## Crystals that contain nitrogen, calculated band gaps

The table lists band gaps for 11 crystals that contain nitrogen, calculated with LDA in SIESTA. All structures had been relaxed with PBE before these calculations. The mean atomic mass column follows directly from each formula and was not calculated.

```
crystal      structure  mean atomic mass (u)  band gap (eV)
TaNO            P2_1/c                 70.32            1.8
Zr3Ta2Nb2N7        R3m                 65.67            0.0
Al2Ga2PN3         Fmm2                 33.30            1.1
Si5GeN8             Pm                 23.22            3.8
ZrHfN2            C2/m                 74.43            0.0
Ge2SiN4         P2_1/m                 32.77            2.7
ZrNb2Si2N5         R3m                 40.32            0.0
ZrHfN2            Pmmn                 74.43            0.0
TaNbCN              Cm                 74.97            0.0
ZrRuN2            R-3m                 55.08            0.3
Zn2SiGeN4         P2_1                 35.94            2.5
```

Of the crystals listed, 3 contain germanium. Their mean band gap is 3.0 eV, compared with 0.4 eV for the others. In most cases, the mean atomic mass decreases as the band gap increases. An exception: the band gap of TaNO is larger than that of ZrNb2Si2N5 (1.8 eV against 0.0 eV), whereas its mean atomic mass is higher (70.32 u against 40.32 u).